### Density, volume per atom and band gap for a set of crystals that contain potassium

Here you will find 11 crystals that contain potassium, each with its density, volume per atom and band gap. None of these values are measured. They come from PBE+D3 calculations run in GPAW.

| crystal | density (g/cm³) | volume per atom (Å³) | band gap (eV) |
|---|---|---|---|
| K2HgO2 (I4/mmm) | 4.7 | 21.86 | 2.21 |
| K2NaAlF6 (Fm-3m) | 2.9 | 13.91 | 6.94 |
| RbK2Bi (Heusler) | 3.7 | 41.32 | 0.27 |
| Rb2KBi (F-43m) | 4.0 | 43.79 | 0.22 |
| K2Te (antifluorite) | 2.5 | 45.14 | 2.22 |
| KMgF3 (cubic perovskite) | 3.0 | 13.18 | 7.03 |
| K3Bi (Fm-3m) | 3.4 | 39.93 | 0.27 |
| KBrO3 (R3m) | 3.2 | 17.58 | 3.56 |
| CsKBr2 (P4/mmm) | 3.6 | 37.89 | 3.86 |
| K2SiF6 (Fm-3m) | 2.7 | 14.97 | 7.39 |
| CsKMg2F6 (Fm-3m) | 3.9 | 14.26 | 6.70 |

Of the crystals listed, K2Te has the largest volume per atom (45.14 Å³) and KMgF3 the smallest (13.18 Å³). Across the table, a larger volume per atom tends to go with a smaller band gap. Compare K2Te with K3Bi. Although K2Te has the larger volume per atom (45.14 Å³, against 39.93 Å³), its band gap of 2.22 eV is larger than the 0.27 eV of K3Bi. Averaging the volume per atom over the 4 crystals that contain fluorine gives 14.08 Å³. The same average over the other crystals gives 35.36 Å³. Keep in mind that PBE+D3 usually gives band gaps below the measured ones.